## Crystals that contain arsenic and their densities of states near the Fermi level

For 19 crystals that contain arsenic we compute the densities of states near the Fermi level with RPBE, using GPAW, and collect the results in the table below. The geometries rest on PBEsol, with which we relax each crystal before the calculations reported here. The mean atomic mass does not come from the calculations. It follows directly from the formula.

| crystal | structure | mean atomic mass (u) | DOS within 0.2 eV of the Fermi level (states/eV per atom) |
|---|---|---|---|
| Cu2AsBr | P3m1 | 70.48 | 0.33 |
| NbMoAs2 | P-3m1 | 84.67 | 0.45 |
| CaNi2As2 | I4/mmm | 61.46 | 0.49 |
| Mg6SnAs | Amm2 | 42.43 | 0.37 |
| CaPd2As2 | I4/mmm | 80.55 | 0.36 |
| Ga2InAsN2 | P3m1 | 59.53 | 0.09 |
| ZnCd5BiAsP2 | Amm2 | 97.33 | 0.09 |
| AlGaAsN | P3m1 | 46.41 | 0.10 |
| CrAs2O6 | P-31m | 33.09 | 0.36 |
| CaCoNiAs2 | I-4m2 | 61.51 | 0.73 |
| In3AsPN | P3m1 | 77.39 | 0.12 |
| NbAs | WC type | 83.91 | 0.20 |
| GaInAsN | P3m1 | 68.37 | 0.30 |
| CaFe2As2 | I4/mmm | 60.32 | 0.48 |
| ZnCu5BiAsP2 | Amm2 | 72.90 | 0.41 |
| CaHfAs2 | R-3m | 92.10 | 0.15 |
| Li3Ag3AsP | P3m1 | 56.29 | 0.04 |
| B2AsN | R3m | 27.64 | 0.05 |
| Zn6AsP3 | R-3m | 56.01 | 0.13 |

Among these crystals, CaCoNiAs2 has the highest density of states near the Fermi level, 0.73 states/eV per atom, and Li3Ag3AsP the lowest, 0.04 states/eV per atom. We find no clear connection between the mean atomic mass and the density of states near the Fermi level of these crystals.